For 10 films with (010) faces that contain fluorine, band gap and surface energy were calculated with PBE using Quantum ESPRESSO. The results are given below.

```
crystal        crystal structure    film  band gap (eV)  surface energy (J/m²)
CaF2(010)                   Pnma   3.6 Å           7.41                  0.223
YF3(010)                    Pnma   3.5 Å           6.81                  0.363
SrMgF4(010)               Cmc2_1  14.7 Å           6.32                  0.364
BaCa2F6(010)                Immm  11.7 Å           5.19                  0.792
PbF2(010)                   Pnma   7.8 Å           4.40                  0.196
Cs4RbF5(010)                C2/m   6.4 Å           3.88                  0.274
Na3Ag2F5(010)               Immm   9.7 Å           1.46                  0.215
LiCoF4(010)               P2_1/c   4.8 Å           0.29                  0.301
VBiN2F2(010)                Cmmm   7.5 Å           0.00                  0.102
PtF4(010)                   Fdd2   9.6 Å           0.00                  0.785
```

Surface energy and band gap do not follow each other in any evident way here. The surface energy is almost equal for BaCa2F6(010) (0.792 J/m²) and PtF4(010) (0.785 J/m²). The band gap, however, differs clearly: 5.19 eV against 0.00 eV.